With PBE in VASP, the volume per atom and density were calculated for 9 crystals of two elements, and the table collects the results. Only the mean atomic mass is taken directly from the formula. PBE usually gives volumes slightly larger than measured, and so densities slightly too low.

| crystal | structure | volume per atom (Å³) | mean atomic mass (u) | density (g/cm³) |
|---|---|---|---|---|
| MoH3 | P6/mmm | 5.91 | 25 | 7.0 |
| Rh3Ir | I4/mmm | 14.14 | 125 | 14.7 |
| Mo2F3 | P1 | 15.01 | 50 | 5.5 |
| Zn5O | F-43m | 15.03 | 57 | 6.3 |
| Al2Cu | Cm | 16.50 | 39 | 3.9 |
| Al3P2 | P-3m1 | 17.48 | 29 | 2.7 |
| Ca2Cu5 | F-43m | 25.96 | 57 | 3.6 |
| BeS | WC type | 26.34 | 21 | 1.3 |
| GeCl3 | ReO3 type | 29.63 | 45 | 2.5 |

On the whole, the volume per atom falls as the density rises, though not in every case. A counterexample is Rh3Ir, whose density of 14.7 g/cm³ is higher than the 7.0 g/cm³ of MoH3, while its volume per atom, 14.14 Å³, is larger than the 5.91 Å³ found for MoH3. Rh3Ir is denser than MoH3 despite its larger volume per atom, because its atoms are heavier on average: 125 u against 25 u. As density is mean atomic mass over volume per atom, this accounts for the difference.